### Table of maximum zone-centre phonon frequency without LO shift and birefringence for crystals of space group R-3c

Below are maximum zone-centre phonon frequency without LO shift and birefringence for 12 crystals of space group R-3c. All numbers come from PBE calculations run in VASP.

\begin{tabular}{lrr}
\hline
crystal & max. phonon at Γ, no LO shift (cm⁻¹) & birefringence, extraordinary less ordinary index \\
\hline
AlF3 & 685 & 0.0007 \\
AlBO3 & 1223 & -0.0849 \\
GaBO3 & 1205 & -0.1169 \\
InBO3 & 1195 & -0.1398 \\
YAlO3 & 739 & -0.0473 \\
LuBO3 & 1205 & -0.0921 \\
NaNO3 & 1368 & -0.2248 \\
LiNO3 & 1367 & -0.2757 \\
LaGaO3 & 661 & -0.0714 \\
CaCO3 & 1399 & -0.1882 \\
InF3 & 569 & 0.0123 \\
CaSiO3 & 858 & -0.0072 \\
\hline
\end{tabular}

A higher maximum zone-centre phonon frequency without LO shift tends to come with a lower birefringence in this set. Compare AlBO3 with InBO3. The maximum zone-centre phonon frequency without LO shift of AlBO3 is 1223 cm⁻¹, that of InBO3 1195 cm⁻¹, and yet the birefringence of AlBO3 (-0.0849) is higher than that of InBO3 (-0.1398). Of all entries, CaCO3 has the highest maximum zone-centre phonon frequency without LO shift (1399 cm⁻¹) and InF3 the lowest (569 cm⁻¹).